Minimum direct gaps, crystals of two elements

Calculated minimum direct gaps for 8 crystals of two elements. Method rMGGAC, program VASP 6.6.1. Relaxation was done separately, with HSE06+D3. Note on mean atomic mass: derived from the formula only.

| crystal | mean atomic mass (u) | minimum direct gap (eV) |
|---|---|---|
| PtS2 (CdI2 type) | 86.4 | 1.43 |
| WSe2 (P6_3/mmc) | 113.9 | 1.78 |
| WS2 (P6_3/mmc) | 82.7 | 2.07 |
| Se2C (rutile) | 56.7 | 2.94 |
| CS2 (rutile) | 25.4 | 3.70 |
| SO2 (Aea2) | 21.4 | 3.97 |
| SiS2 (P2_1/c) | 30.7 | 4.27 |
| CO2 (rutile) | 14.7 | 8.14 |

Range of minimum direct gap: from 1.43 eV for PtS2 to 8.14 eV for CO2. Crystals with a higher mean atomic mass mostly have a smaller minimum direct gap. WSe2 and PtS2 go against the trend. Mean atomic mass: 113.9 u and 86.4 u. Minimum direct gap: 1.78 eV and 1.43 eV, so the minimum direct gap of WSe2 is larger. The 3 crystals that contain carbon average 4.93 eV in minimum direct gap. The others average 2.70 eV.